**Worked example: band gap, volume per atom and lattice parameter c of crystals of space group P2_1 that contain carbon**

Here 8 crystals of space group P2_1 that contain carbon are set out with their band gap, volume per atom and lattice parameter c. None of these figures is measured: each was computed with PBEsol in VASP 6.6.1.

| crystal | band gap (eV) | volume per atom (Å³) | c (Å) |
|---|---|---|---|
| Ge4SnC | 0.5 | 19.8 | 6.6380 |
| Ru2SiC | 0.0 | 11.9 | 4.6978 |
| SnCO4 | 1.7 | 11.4 | 6.8441 |
| LiAgCO3 | 1.8 | 11.3 | 4.8474 |
| SiC | 0.0 | 10.4 | 4.7524 |
| GeCO4 | 3.5 | 10.2 | 6.5577 |
| SiCO4 | 6.3 | 9.9 | 6.2107 |
| GeCN2O | 3.7 | 9.5 | 5.0107 |

The series SiCO4 6.3 eV, GeCO4 3.5 eV, SnCO4 1.7 eV shows the band gap falling steadily as one element is replaced by the next one down its group. Crystals with a larger volume per atom tend, on the whole, to have a smaller band gap. This does not hold for every pair. Although the volume per atom of SnCO4 (11.4 Å³) is larger than that of SiC (10.4 Å³), the band gap of SnCO4 is larger: 1.7 eV against 0.0 eV. If we group together the 5 crystals that contain oxygen, their band gaps average 3.4 eV. The other crystals average 0.2 eV. The volume per atom hardly distinguishes SiC (10.4 Å³) from GeCO4 (10.2 Å³), yet their band gaps differ markedly, at 0.0 eV and 3.5 eV.